## Crystals that contain magnesium and their calculated volume per atom, density of states near the Fermi level, formation energy and density

Calculations with WC in SIESTA yielded the volume per atom, density of states near the Fermi level, formation energy and density of 6 crystals that contain magnesium, which are listed below.

\begin{tabular}{lrrrrr}
\hline
crystal & structure & volume per atom (Å³) & DOS within 0.2 eV of the Fermi level (states/eV per atom) & formation energy (eV/atom) & density (g/cm³) \\
\hline
MgTl & CsCl type & 24.297 & 0.38 & -0.09 & 7.8 \\
MgIn3Pt2 & R3m & 21.450 & 0.42 & -0.50 & 9.8 \\
MgAuF3 & cubic perovskite & 12.237 & 0.58 & -2.19 & 7.6 \\
MgCu2SeS2 & I-4m2 & 20.058 & 0.62 & -0.49 & 4.1 \\
Mg2Pb & antifluorite & 27.008 & 0.08 & -0.07 & 5.2 \\
YMgPt & P-62m & 20.848 & 0.76 & -0.94 & 8.2 \\
\hline
\end{tabular}

Crystals with a larger volume per atom tend to have a higher formation energy as well. An exception is MgIn3Pt2: its volume per atom (21.450 Å³) is larger than that of MgCu2SeS2 (20.058 Å³), yet its formation energy (−0.50 eV/atom) is lower than that of MgCu2SeS2 (−0.49 eV/atom). The largest volume per atom in the table is that of Mg2Pb, at 27.008 Å³, whereas MgAuF3, at 12.237 Å³, has the smallest.